A table of films that contain selenium with band gap and electron affinity

The band gap and electron affinity below are computed values. We got them with PBE+D3(BJ) in Quantum ESPRESSO 7.5, for 7 films that contain selenium. Before these runs, the structures had already been relaxed, using PBE.

| crystal | crystal structure | film | band gap (eV) | electron affinity (eV) |
|---|---|---|---|---|
| Hg3TeSeS(11-20) | P3m1 | 8.9 Å | 0.662 | 4.6 |
| Zn2TeSe(11-20) | P3m1 | 8.4 Å | 1.845 | 3.7 |
| Mg3Te2Se(10-10) | – | 12 Å, Se at the surface | 2.357 | 3.5 |
| Zn3Se2O(10-10) | – | 10 Å, O at the surface | 0.919 | 4.6 |
| ZnSe(10-10) | wurtzite | 14.0 Å | 1.538 | 4.1 |
| Bi2SeO2(101) | I4/mmm | 7.5 Å | 1.728 | 3.0 |
| Zn3TeSe2(10-10) | – | 10 Å, Te at the surface | 1.087 | 3.8 |

Put the band gap next to the electron affinity. Mostly, when one goes up, the other goes down. But look at Zn2TeSe(11-20) and Bi2SeO2(101). Zn2TeSe(11-20) has the larger band gap, 1.845 eV against 1.728 eV. Yet its electron affinity is larger: 3.7 eV against 3.0 eV.